### Calculated density, effective electron mass and band gap of crystals of space group Cmmm that contain oxygen

We calculated the density, effective electron mass and band gap of 6 crystals of space group Cmmm that contain oxygen with PW91, using SIESTA 5.4.2. The results are given in the table.

```
crystal     density (g/cm³)  electron mass (mₑ)  band gap (eV)
Sr3ZrHf2O9             6.59               0.494          3.475
Sr3ZrSn2O9             5.70               0.287          1.901
Ba2SrTi3O9             5.64               0.577          1.730
ZrGeO4                 5.43               0.325          1.033
SiSn3O8                6.10               0.163          0.420
VGaO4                  4.97               0.704          0.407
```

In general, a larger band gap goes with a higher density, with some exceptions. The tendency does not hold for Ba2SrTi3O9 and SiSn3O8. Although the band gap of Ba2SrTi3O9 is larger (1.730 eV against 0.420 eV), its density is lower (5.64 g/cm³ against 6.10 g/cm³). Of all entries, Sr3ZrHf2O9 has the highest density (6.59 g/cm³). VGaO4 has the lowest (4.97 g/cm³). Crystals that contain strontium (3 of them) have a mean density of 5.98 g/cm³, compared with 5.50 g/cm³ for the others.